The Young's modulus, elastic constant C11 and density of the 20 crystals of space group P3m1 in the following table are calculated values, obtained with MACE-MPA-0+D3(BJ) as implemented in MACE.

```
crystal,Young's modulus (GPa),C11 (GPa),density (g/cm³)
ZnCd2Te2S,28.10,53.94,5.4
AlGa2N3,255.64,342.07,5.2
BiSbTe2,45.50,66.51,7.3
MgZn4Cd3O8,74.08,146.76,5.7
Ga3In5S8,43.50,74.62,4.3
GaIn3S4,53.18,79.29,4.4
Bi2TeSe,47.43,72.05,8.2
Ga8Se5S3,55.26,100.78,4.6
YScInN3,264.42,351.00,6.3
ScAlInN3,306.11,400.47,5.9
Zr2SeS3,51.38,133.33,4.3
Al2CS,140.66,240.39,2.7
YGaO3,92.17,230.45,5.5
BeCdSeS,66.51,95.18,4.6
Zr2Se3S,55.71,116.01,5.2
GaIn3Te2S2,27.89,50.74,5.1
Zn3Be2HgS6,78.50,117.74,4.5
ScAlSe3,58.10,93.39,4.3
GaAlN2,267.11,335.84,4.7
Ga8Te2Se3S3,49.04,73.33,4.8
```

At one end of the range stands ScAlInN3, whose Young's modulus of 306.11 GPa is the highest in the table, and at the other end GaIn3Te2S2, with 27.89 GPa. There is a general tendency for the Young's modulus to be higher in crystals whose elastic constant C11 is higher.

This is not without exceptions. Zr2SeS3, whose elastic constant C11 of 133.33 GPa is higher than that of BeCdSeS (95.18 GPa), has a Young's modulus of 51.38 GPa, which is lower than the 66.51 GPa of BeCdSeS. Among the 4 crystals that contain nitrogen, the Young's modulus averages 273.32 GPa, whereas the others give a mean of 60.44 GPa.